# Calculated maximum atomic spin moment and maximum gap near the Fermi level: point defects in crystals that contain oxygen

For 12 point defects in crystals that contain oxygen, we calculated the maximum atomic spin moment and maximum gap near the Fermi level with r2SCAN, using VASP 6.6.1. The results are collected in the table.

<table>
<tr><th>crystal</th><th>crystal structure</th><th>defect</th><th>max. spin moment of an atom (μB)</th><th>max. gap near the Fermi level (eV)</th></tr>
<tr><td>YAlO3</td><td>Pnma</td><td>Al vacancy, cell of 39 atoms</td><td>0.45</td><td>5.831</td></tr>
<tr><td>CaSO4</td><td>Cmcm</td><td>Ag-doped, cell of 48 atoms</td><td>0.51</td><td>5.609</td></tr>
<tr><td>Mg2HfGeO6</td><td>R3</td><td>Mg vacancy (site 2 of 2), cell of 39 atoms</td><td>0.33</td><td>4.471</td></tr>
<tr><td>Li2O</td><td>antifluorite</td><td>2.5% Cd</td><td>0.19</td><td>3.663</td></tr>
<tr><td>Al2SiO5</td><td>Pnma</td><td>N-doped, cell of 32 atoms</td><td>0.57</td><td>3.516</td></tr>
<tr><td>ScTaO4</td><td>P2/c</td><td>Sc vacancy, cell of 23 atoms</td><td>0.72</td><td>3.286</td></tr>
<tr><td>SiGeO4</td><td>P2_1/c</td><td>Ge vacancy, cell of 35 atoms</td><td>0.60</td><td>3.275</td></tr>
<tr><td>SiO2</td><td>C2/c</td><td>Br-doped, cell of 36 atoms</td><td>0.28</td><td>2.849</td></tr>
<tr><td>ScTaPb2O6</td><td>Pmm2</td><td>16.7% Cl</td><td>0.16</td><td>2.014</td></tr>
<tr><td>NiO</td><td>R-3m</td><td>S-doped, cell of 28 atoms</td><td>1.56</td><td>1.997</td></tr>
<tr><td>MgMoO4</td><td>P2/c</td><td>Ag-doped, cell of 24 atoms</td><td>0.46</td><td>1.419</td></tr>
<tr><td>SrSnO3</td><td>Imma</td><td>N-doped, cell of 40 atoms</td><td>0.57</td><td>1.281</td></tr>
</table>

The largest maximum gap near the Fermi level in the table belongs to the Al vacancy in YAlO3 and the smallest maximum gap near the Fermi level to N-doped SrSnO3. If you sort the crystals by maximum gap near the Fermi level, the maximum atomic spin moment column shows no clear pattern. ScTaPb2O6 with 16.7% Cl (maximum gap near the Fermi level 2.014 eV, maximum atomic spin moment 0.16 μB) and S-doped NiO (maximum gap near the Fermi level 1.997 eV, maximum atomic spin moment 1.56 μB) show that two crystals with nearly equal maximum gap near the Fermi level can differ clearly in maximum atomic spin moment.